Poisson's ratio, bulk modulus and longitudinal speed of sound of crystals of space group P3m1

Below are 12 crystals of space group P3m1. For each, the table gives Poisson's ratio, bulk modulus and longitudinal speed of sound as calculated with PET-OMat-S in UPET.

```
crystal,Poisson's ratio,bulk modulus (GPa),longitudinal speed of sound (km/s)
AlNiCu,0.33,133.54,5.53
ScAlN2,0.33,156.43,8.51
Si4PbC5,0.20,168.48,8.03
Ni7Si2Ge2,0.39,174.75,5.47
ScAl5N6,0.28,178.39,9.65
HfMoSi2C4,0.35,182.35,6.44
NbSi3C4,0.27,195.10,9.05
MnMoH,0.35,196.86,5.70
Co2Ni2SiGe,0.40,198.19,5.58
TiMoC,0.32,213.32,6.93
VMoC,0.29,234.71,7.21
TiNbVN3,0.30,272.70,8.14
```

There is no clear link between bulk modulus and longitudinal speed of sound here. The bulk modulus is almost equal for NbSi3C4 (195.10 GPa) and Co2Ni2SiGe (198.19 GPa). The longitudinal speed of sound is not: 9.05 km/s against 5.58 km/s. For bulk modulus, the top value is 272.70 GPa, for TiNbVN3. The bottom value is 133.54 GPa, for AlNiCu.